# Data brief: net spin moments per atom of crystals of three elements

The net spin moments per atom of 17 crystals of three elements were computed at the LDA (VWN) level with FLEUR. The table below gives the results. All structures were taken from prior relaxations with PBEsol. The mean atomic mass in the table was not a calculated result but followed from the formula.

| crystal | structure | net moment per atom (μB) | mean atomic mass (u) |
|---|---|---|---|
| MnCoAs4 | P2/m | 0.12 | 68.93 |
| VNiAs2 | Pmn2_1 | 0.00 | 64.87 |
| CoNi2Cu | F-43m | 0.64 | 59.97 |
| CePd2Si2 | I4/mmm | 0.01 | 81.83 |
| CoNiCu2 | Imm2 | 0.45 | 61.18 |
| Mn2GaPt | Pmmm | 0.00 | 93.67 |
| YFe2Ge2 | I4/mmm | 0.14 | 69.17 |
| LiCrS2 | C2/m | 0.00 | 30.76 |
| MnCr2Sb3 | P-3m1 | 1.29 | 87.37 |
| NbMnB4 | Pmmm | 0.00 | 31.85 |
| MnCoPd6 | P4/mmm | 0.92 | 94.05 |
| Eu2ZnCd | P4/mmm | 3.50 | 120.43 |
| FeNi2Pt | Cmmm | 1.08 | 92.08 |
| Fe2Co2Ni | R3m | 1.59 | 57.65 |
| GdYO3 | P3m1 | 1.40 | 58.83 |
| Fe6NiAg | P-6m2 | 1.18 | 62.70 |
| Co2NiRh3 | R32 | 0.95 | 80.88 |

No clear relation between the mean atomic mass and the net spin moment per atom appeared in this table.